**Results for crystals of space group Cmme: density and mean nearest-neighbour distance**

Listed below are 13 crystals of space group Cmme with their density and mean nearest-neighbour distance, as obtained from PET-OMat-S calculations in UPET 0.3.1.

| crystal | density (g/cm³) | mean nearest-neighbour distance (Å) |
|---|---|---|
| InAuO | 8.302 | 2.1546 |
| Li3AuSe2 | 3.974 | 2.4007 |
| HfCoPdSi2 | 9.112 | 2.4105 |
| MnFe | 8.156 | 2.4218 |
| Fe2Ni | 8.321 | 2.4351 |
| Fe2Co | 8.293 | 2.4446 |
| Cu3Rh | 9.593 | 2.5052 |
| Al2CuIr | 9.438 | 2.5613 |
| Al4CuPt | 6.424 | 2.5922 |
| Al4CuAu | 6.208 | 2.5978 |
| AlW | 11.000 | 2.6986 |
| TaW | 17.697 | 2.7595 |
| CdSnSe | 6.221 | 2.8848 |

Of all entries, TaW has the highest density, at 17.697 g/cm³, and Li3AuSe2 the lowest, at 3.974 g/cm³. Within this set of crystals, the mean nearest-neighbour distance cannot be inferred from the density, since no clear connection between the two is present. A mean density of 6.161 g/cm³ is obtained for the 3 crystals that contain gold, compared with 9.425 g/cm³ for the others.